Below are volume per atom and density for 8 crystals of space group P6/mmm. The values come from CHGNet 0.3.0 calculations run in the chgnet package.

| crystal | volume per atom (Å³) | density (g/cm³) |
|---|---|---|
| Y3Ni13B2 | 12.8 | 7.6 |
| BaPt5 | 20.2 | 15.2 |
| BaAu5 | 23.2 | 13.4 |
| ZrMn6Sn6 | 17.4 | 8.3 |
| LaGa3Pd2 | 18.9 | 8.2 |
| LaHg2 | 27.3 | 10.9 |
| YMn6Sn6 | 17.9 | 8.1 |
| BaZrNi10 | 13.9 | 8.1 |

Of all entries, BaPt5 shows the highest density (15.2 g/cm³) and Y3Ni13B2 the lowest (7.6 g/cm³). Volume per atom and density tend to rise together. A larger volume per atom usually comes with a higher density. Against the trend, LaHg2 has a larger volume per atom than BaPt5, 27.3 Å³ against 20.2 Å³, and a density that is lower, 10.9 g/cm³ against 15.2 g/cm³. Density is the mean atomic mass divided by the volume per atom. With mass in u and volume in Å³, multiplying by 1.6605 gives g/cm³.